Computed density and volume per atom of crystals of space group Cmcm

Using the unnamed code with HISS, I obtained density and volume per atom for 7 crystals of space group Cmcm. These are listed in the table. I did not calculate the mean atomic mass. It is taken from the formula of each crystal.

```
crystal	density (g/cm³)	mean atomic mass (u)	volume per atom (Å³)
Zr2HfAlN	7.831	80.4	17.0
Hf3AlN	11.553	115.3	16.6
TiAl2	3.561	33.9	15.8
HfTi2AlN	7.220	63.0	14.5
SrCuO2	5.542	45.8	13.7
Al2Ru	6.363	51.7	13.5
MgSiO3	4.178	20.1	8.0
```

As a rule, the volume per atom is larger where the mean atomic mass is higher, though not in every case. Al2Ru and TiAl2 are an exception. Al2Ru has the higher mean atomic mass (51.7 u against 33.9 u). Yet its volume per atom is smaller, at 13.5 Å³ against 15.8 Å³. Of all the crystals, Zr2HfAlN has the largest volume per atom, at 17.0 Å³, and MgSiO3 has the smallest, at 8.0 Å³. For the 3 crystals that contain hafnium, the volume per atom averages 16.0 Å³. For all other crystals in the table it averages 12.8 Å³.